**Table of lattice parameter b and shear modulus for crystals of space group Pm that contain selenium**

Listed here are the lattice parameter b and shear modulus of 16 crystals of space group Pm that contain selenium, each value calculated with PET-OMAD-S+D3(BJ) in UPET 0.3.1. Not all of the crystals here are known to be makeable, and calculations of this kind do not decide it. Some exist only on paper.

```
crystal         b (Å)  shear modulus (GPa)
MoTeSe          3.333                   39
Mo4Te3Se2S3     3.258                   38
MgZn2CdSe4      4.059                   19
ZnCd3Te2Se2     4.302                   15
W2Mo2Te5SeS2    3.331                   42
WMoTeSe2S       3.249                   45
Bi4Sb4Te6Se3S3  4.105                   22
Mo4Te2Se5S      3.270                   43
W2Mo2TeSe7      3.258                   47
Mo4TeSe4S3      3.208                   45
Bi4Sb4Te6Se5S   4.126                   22
Bi4Sb4Te6SeS5   4.086                   22
ZnCd3TeSe2S     4.206                   16
W2Mo2SeS7       3.129                   51
BiSb3Te4Se2     4.146                   21
WMoSe2S2        3.175                   49
```

Where the lattice parameter b is larger, the shear modulus tends to be lower. The tendency does not hold for Bi4Sb4Te6Se5S and MgZn2CdSe4. The lattice parameter b of Bi4Sb4Te6Se5S is larger (4.126 Å against 4.059 Å), but its shear modulus (22 GPa) is higher than that of MgZn2CdSe4 (19 GPa).